Minimum direct gaps for a set of crystals of space group P-3m1: calculated values

Calculations with LDA in ABINIT 10.8.3 were carried out for 9 crystals of space group P-3m1. The table gives the resulting minimum direct gaps. The crystal structures used in these calculations had previously been relaxed with PBE+D3(BJ). The mean atomic mass listed in the table is not a result of the calculations but follows directly from the chemical formula.

```
crystal	minimum direct gap (eV)	mean atomic mass (u)
In2S3	0.9	65.2
PtSnS4	1.2	73.7
ZrP2H2O6	4.2	22.8
TiSnS4	0.4	49.1
Al2S3	1.7	30.0
Sb2S3	0.3	67.9
Mo2SeS3	1.6	61.2
AlBN2	2.1	16.5
Zr2Hf2SnS10	1.3	65.2
```

There is a general tendency for the mean atomic mass to be lower in crystals with a larger minimum direct gap. The tendency does not hold for Zr2Hf2SnS10 and TiSnS4: with 1.3 eV the minimum direct gap of Zr2Hf2SnS10 is larger than the 0.4 eV of TiSnS4, while the mean atomic mass of Zr2Hf2SnS10, 65.2 u, is higher than that of TiSnS4, 49.1 u.